Results for point defects in crystals that contain nitrogen: maximum shift of a host atom and defect formation energy

This table collects our SevenNet-l3i5 results for the maximum shift of a host atom and defect formation energy of 8 point defects in crystals that contain nitrogen. We run all calculations in SevenNet.

```
crystal    crystal structure                                                                              defect  max. shift of a host atom (Å)  defect formation energy (eV)
AlBN2                     Cm  N vacancy (site 3 of 4), −0.5% biaxial strain in the (001) plane, cell of 31 atoms                            0.7                           5.3
YSc4InN6                Cmmm                                   In-on-Sc antisite (site 2 of 2), cell of 24 atoms                            0.1                           4.5
AlIn2N3               Cmc2_1                                                   Al interstitial, cell of 37 atoms                            1.2                           3.9
ZrTiN2                  R-3m                                                         N vacancy, cell of 27 atoms                            0.1                           3.1
AlGa3PN3                P3m1                                           N vacancy (site 3 of 3), cell of 31 atoms                            0.4                           2.9
ZrHfN2                 P-3m1                                                    N interstitial, cell of 33 atoms                            0.7                           2.4
Hf2TiNbN4               Pmmm                                                 Nb-on-Ti antisite, cell of 32 atoms                            0.1                           1.6
AlIn5N6                 P3m1                                   Al-on-In antisite (site 5 of 5), cell of 36 atoms                            0.3                          -2.8
```

Averaged over the 4 crystals that contain aluminium, the maximum shift of a host atom is 0.7 Å, against 0.2 Å for the remaining crystals. No clear tendency connects defect formation energy and maximum shift of a host atom in the table. Each defect is neutral, and its energy counts atoms exchanged with the pure elements.